# Density and minimum optical phonon frequency for a set of crystals that contain tellurium

Calculations with PBEsol in GPAW 26.7.0 have given us the density and minimum optical phonon frequency of 14 crystals that contain tellurium, which are set out in the table below. No calculation stands behind the mean atomic mass, which we obtained from the formula of each crystal.

```json
[
  {"crystal": "Pb3Te2Se", "structure": "P-3m1", "density (g/cm³)": 8.393, "mean atomic mass (u)": 159.30, "min. optical phonon at Γ (cm⁻¹)": 42.69},
  {"crystal": "SnPb2Te2S", "structure": "P-3m1", "density (g/cm³)": 7.632, "mean atomic mass (u)": 136.73, "min. optical phonon at Γ (cm⁻¹)": 38.04},
  {"crystal": "GaAgTeSe", "structure": "P3m1", "density (g/cm³)": 7.277, "mean atomic mass (u)": 96.04, "min. optical phonon at Γ (cm⁻¹)": 70.92},
  {"crystal": "CdHg2Te3", "structure": "P3m1", "density (g/cm³)": 7.231, "mean atomic mass (u)": 149.40, "min. optical phonon at Γ (cm⁻¹)": 20.33},
  {"crystal": "HgCdTe2", "structure": "R3m", "density (g/cm³)": 6.899, "mean atomic mass (u)": 142.05, "min. optical phonon at Γ (cm⁻¹)": 24.04},
  {"crystal": "WSnTe8", "structure": "P422", "density (g/cm³)": 6.792, "mean atomic mass (u)": 132.33, "min. optical phonon at Γ (cm⁻¹)": 26.63},
  {"crystal": "Cd2HgTe2Se", "structure": "I-4m2", "density (g/cm³)": 6.560, "mean atomic mass (u)": 126.60, "min. optical phonon at Γ (cm⁻¹)": 24.67},
  {"crystal": "InCdBiTe", "structure": "R3m", "density (g/cm³)": 6.539, "mean atomic mass (u)": 140.95, "min. optical phonon at Γ (cm⁻¹)": 24.78},
  {"crystal": "HfSnTe4", "structure": "I-4", "density (g/cm³)": 6.232, "mean atomic mass (u)": 134.60, "min. optical phonon at Γ (cm⁻¹)": 26.39},
  {"crystal": "MgHgTeSe", "structure": "Pmm2", "density (g/cm³)": 5.858, "mean atomic mass (u)": 107.87, "min. optical phonon at Γ (cm⁻¹)": 27.54},
  {"crystal": "BaTeSe", "structure": "Fmmm", "density (g/cm³)": 5.575, "mean atomic mass (u)": 114.63, "min. optical phonon at Γ (cm⁻¹)": -40.95},
  {"crystal": "MgCdTe2", "structure": "P-4m2", "density (g/cm³)": 4.846, "mean atomic mass (u)": 97.98, "min. optical phonon at Γ (cm⁻¹)": 41.49},
  {"crystal": "MgZnTe2", "structure": "P-4m2", "density (g/cm³)": 4.696, "mean atomic mass (u)": 86.22, "min. optical phonon at Γ (cm⁻¹)": 50.67},
  {"crystal": "Sr6TeCN2", "structure": "P4/mmm", "density (g/cm³)": 4.548, "mean atomic mass (u)": 69.33, "min. optical phonon at Γ (cm⁻¹)": -182.71}
]
```

On the whole, crystals with a higher density also tend to have a higher mean atomic mass, although the trend is not without exceptions. This tendency does not hold everywhere. GaAgTeSe has a higher density than HfSnTe4 (7.277 g/cm³ against 6.232 g/cm³), yet its mean atomic mass of 96.04 u is lower than the 134.60 u of HfSnTe4. Density is the mean atomic mass divided by the volume per atom, so HfSnTe4 can have heavier atoms than GaAgTeSe and still be less dense if they occupy enough space. This is the case here, with a volume per atom of 35.9 Å³ for HfSnTe4 compared with 21.9 Å³ for GaAgTeSe. The mean atomic mass of GaAgTeSe and of CdHg2Te3 differs clearly (96.04 u and 149.40 u) even though their density is nearly identical (7.277 g/cm³ and 7.231 g/cm³).

Negative entries in this table of phonon frequencies should be read as imaginary frequencies. Their presence shows that the structure cannot remain stable in this form.